## Results for crystals that contain carbon: density, density of states near the Fermi level and volume per atom

Here we collect density, density of states near the Fermi level and volume per atom of 11 crystals that contain carbon, each value calculated with PBEsol using SIESTA.

| crystal | density (g/cm³) | DOS within 0.2 eV of the Fermi level (states/eV per atom) | volume per atom (Å³) |
|---|---|---|---|
| TaSiSnC (Pmm2) | 8.487 | 0.535 | 16.62 |
| ZrV2C (Cmcm) | 6.772 | 0.731 | 12.57 |
| TiWC2 (R-3m) | 10.541 | 0.307 | 10.07 |
| GePb3C2 (I-4m2) | 8.539 | 0.244 | 23.28 |
| GePb2C (P3m1) | 8.181 | 0.366 | 25.32 |
| Ge4SnPb4C (R3m) | 7.141 | 0.212 | 29.07 |
| ZrZnAgC2 (I-4m2) | 5.164 | 0.420 | 18.55 |
| TaGeSnC (Pmm2) | 8.197 | 0.507 | 19.46 |
| Mn6ZnGeC2 (P4/mmm) | 7.600 | 0.761 | 10.74 |
| Si5C3 (Pm) | 2.917 | 0.153 | 12.56 |
| ZrHfCN (P2/m) | 10.143 | 0.251 | 12.10 |

The density is highest for TiWC2 (10.541 g/cm³) and lowest for Si5C3 (2.917 g/cm³). For this set, knowing the volume per atom tells us little about the density. We compute density as mean atomic mass over volume per atom. For a mass in u and a volume in Å³, the factor 1.6605 converts the result to g/cm³. A close match in volume per atom (12.57 Å³ for ZrV2C, 12.56 Å³ for Si5C3) goes with a clear difference in density (6.772 g/cm³ against 2.917 g/cm³).